Change in volume per atom, substitution energy and distance to the site's neighbours computed for a set of point defects in crystals that contain silver

Below are the calculated change in volume per atom, substitution energy and distance to the site's neighbours of 12 point defects in crystals that contain silver. The calculations used r2SCAN as implemented in the unnamed plane-wave code.

| crystal | crystal structure | defect | change in volume (%) | substitution energy (eV) | mean distance to neighbours (Å) |
|---|---|---|---|---|---|
| AgPdF6 | P-1 | O-doped, cell of 48 atoms | -0.8 | 2.2 | 1.863 |
| In5AgSe4S4 | P-42m | As-doped, cell of 28 atoms | -0.6 | 1.5 | 2.572 |
| Ag2HgSnSe2S2 | C2 | As-doped, cell of 32 atoms | 0.4 | 1.2 | 2.551 |
| AgBC4N4 | P-43m | Ga-doped, cell of 40 atoms | 5.4 | 1.1 | 1.948 |
| ZnAg2I4 | Pmn2_1 | Hg-doped, cell of 28 atoms | 1.2 | 1.0 | 2.834 |
| In2Ag2Se3S | C2 | Cl-doped, cell of 32 atoms | 2.3 | 0.5 | 2.869 |
| Mg4Ag3Au | Im-3m | Cd-doped, cell of 32 atoms | 0.3 | 0.4 | 2.888 |
| AlAgTe2 | I-42d | In-doped, cell of 40 atoms | 1.0 | 0.3 | 2.803 |
| CsAgF3 | I4/mcm | Rb-doped, cell of 30 atoms | -1.1 | 0.1 | 3.091 |
| Ag | P6_3/mmc | Li-doped, cell of 36 atoms | -0.4 | -0.5 | 2.882 |
| TiZn3AgP4 | P-43m | Te-doped, cell of 36 atoms | 1.6 | -0.9 | 2.778 |
| ZrAg | P4/nmm | Pd-doped, cell of 32 atoms | -0.5 | -1.1 | 3.107 |

As a rule, though not without exceptions, the substitution energy is lower for crystals whose distance to the site's neighbours is larger. The tendency does not hold for Cd-doped Mg4Ag3Au and Te-doped TiZn3AgP4. Although the distance to the site's neighbours of Cd-doped Mg4Ag3Au is larger (2.888 Å compared with 2.778 Å), its substitution energy of 0.4 eV is higher than the -0.9 eV of Te-doped TiZn3AgP4. In substitution energy, the table spans from Pd-doped ZrAg, at -1.1 eV, up to O-doped AgPdF6, at 2.2 eV. Hg-doped ZnAg2I4 and Li-doped Ag have nearly the same distance to the site's neighbours (2.834 Å and 2.882 Å), yet their substitution energies differ clearly: 1.0 eV and -0.5 eV.

The defect energies are given for neutral defects, with atoms exchanged with the pure elements.